### Calculated density of states near the Fermi level, formation energy, band gap and volume per atom of crystals that contain magnesium

Each of the 7 crystals that contain magnesium in the table was calculated with r2SCAN in VASP, and the columns give the resulting density of states near the Fermi level, formation energy, band gap and volume per atom.

| crystal | structure | DOS within 0.2 eV of the Fermi level (states/eV per atom) | formation energy (eV/atom) | band gap (eV) | volume per atom (Å³) |
|---|---|---|---|---|---|
| MgAlHC | P4/mmm | 0.07 | 0.0413 | 0.00 | 9.792 |
| MgSi2B2 | Pnnm | 0.19 | 0.1383 | 0.00 | 13.733 |
| Mg2AlPd | F-43m | 0.24 | −0.4251 | 0.00 | 16.433 |
| MgAg2Au | Heusler | 0.28 | −0.2105 | 0.00 | 17.462 |
| MgZn | CsCl type | 0.30 | −0.0681 | 0.00 | 17.287 |
| MgZrInC | P-6m2 | 0.30 | −0.4036 | 0.00 | 18.397 |
| MgZn2Te3 | P-3m1 | 0.34 | −0.4505 | 0.00 | 24.513 |

Where the volume per atom is larger, the density of states near the Fermi level is usually higher too. The tendency does not hold for MgAg2Au and MgZn. With 17.462 Å³ against 17.287 Å³, MgAg2Au leads in volume per atom, while its density of states near the Fermi level of 0.28 states/eV per atom is lower than the 0.30 states/eV per atom of MgZn. Of all entries, MgZn2Te3 has the largest volume per atom, 24.513 Å³, and MgAlHC the smallest, 9.792 Å³.